Listed here are 12 crystals of space group Pmm2 that contain arsenic together with their formation energy and mean nearest-neighbour distance. The values come from r2SCAN calculations run in VASP 6.6.1.

```
crystal,formation energy (eV/atom),mean nearest-neighbour distance (Å)
Al3In3Sb5As,-0.27,2.6812
SrCaAsI,-1.38,2.9461
Ga4SbAs2N,-0.16,2.3370
Mo2AsC,-0.01,2.3344
TaBe2SbAs4,0.00,2.3670
GaBAsN,-0.09,1.8255
In3BAs2P2,-0.14,2.3231
VCd2SbAs4,-0.04,2.5017
Mo2AsP,-0.48,2.4743
GaIn3As3P,-0.38,2.5115
CaMgAsBr,-1.25,2.6803
AlIn5As2P4,-0.42,2.5053
```

The highest formation energy in the table belongs to TaBe2SbAs4, at 0.00 eV/atom, and the lowest to SrCaAsI, at -1.38 eV/atom. On the whole, the mean nearest-neighbour distance and the formation energy move in opposite directions: a larger mean nearest-neighbour distance mostly goes with a lower formation energy. For Al3In3Sb5As and Mo2AsP, the relation is reversed. The mean nearest-neighbour distance of Al3In3Sb5As is larger (2.6812 Å against 2.4743 Å), but its formation energy is higher (-0.27 eV/atom against -0.48 eV/atom). A further case is TaBe2SbAs4 compared with GaBAsN. Although TaBe2SbAs4 has the larger mean nearest-neighbour distance (2.3670 Å versus 1.8255 Å), its formation energy is higher, at 0.00 eV/atom versus -0.09 eV/atom. The crystals Al3In3Sb5As and CaMgAsBr have nearly the same mean nearest-neighbour distance (2.6812 Å and 2.6803 Å), but clearly different values of the formation energy: -0.27 eV/atom and -1.25 eV/atom.

Whether every crystal here can be made is beyond what these calculations show. Some of them exist only on paper.